The table lists electron affinity, band gap and ionisation energy for 10 films that contain oxygen. All values were calculated with HSE06@PBE in GPAW. All crystals were relaxed with PBE first.

| crystal | crystal structure | film | electron affinity (eV) | band gap (eV) | ionisation energy (eV) |
|---|---|---|---|---|---|
| Cs2O(11-20) | R-3m | 10.7 Å | 1.385 | 1.823 | 3.21 |
| SnPbO2(11-20) | R3m | 7.6 Å | 3.124 | 2.039 | 5.16 |
| GaBiO3(001) | C2/m | 6.9 Å | 2.828 | 3.718 | 6.55 |
| MgO(110) | zinc blende | 4.9 Å | 2.529 | 4.026 | 6.55 |
| Li2ZrO3(010) | C2/c | 13.6 Å | 1.801 | 4.838 | 6.64 |
| HfO2(001) | – | 13 Å, O at the surface | 1.756 | 5.382 | 7.14 |
| In2O3(10-11) | R-3c | 4.6 Å | 4.780 | 2.375 | 7.16 |
| LiTaO3(11-20) | R3c | 7.8 Å | 3.327 | 4.873 | 8.20 |
| HfGeO4(100) | Cmmm | 16.5 Å | 6.507 | 2.561 | 9.07 |
| SiGeO4(010) | P2_1/c | 8.7 Å | 5.195 | 4.611 | 9.81 |

Of all entries, HfGeO4(100) shows the largest electron affinity (6.507 eV) and Cs2O(11-20) the smallest (1.385 eV). Sorting by ionisation energy brings out a trend. A higher ionisation energy generally means a larger electron affinity. The tendency does not always hold. For HfO2(001), the ionisation energy is higher than for SnPbO2(11-20) (7.14 eV against 5.16 eV), and still its electron affinity is smaller (1.756 eV against 3.124 eV). With ionisation energy values of 7.14 eV and 7.16 eV, HfO2(001) and In2O3(10-11) are almost alike. In electron affinity they are not: 1.756 eV against 4.780 eV.